# Computed band gaps of crystals of space group C2/m that contain sulfur

For 16 crystals of space group C2/m that contain sulfur, the table gives the band gaps, as calculated with PBE in FLEUR. The mean atomic mass follows directly from the formula and was not calculated.

```
crystal     band gap (eV)  mean atomic mass (u)
CoMo2S4              0.00                    54
TaPb2BiS6            0.51                   100
Co2NiS4              0.00                    44
Hg6SeS5              0.00                   120
Sn6SeS5              0.00                    79
V2NiS4               0.00                    41
TaPb2SbS6            0.36                    91
NaLi2Bi3S6           1.45                    71
Na2LiBi3S6           1.44                    73
ZnTl2SiS4            0.77                    79
Sc2S3                0.98                    37
Pb2SeS               0.45                   131
ZnTl2SnS4            0.77                    90
Cd2SeS               0.23                    84
Ti2WSnS8             0.00                    55
ZrZnTl2S4            1.01                    87
```

Mean atomic mass and band gap appear unrelated in these data.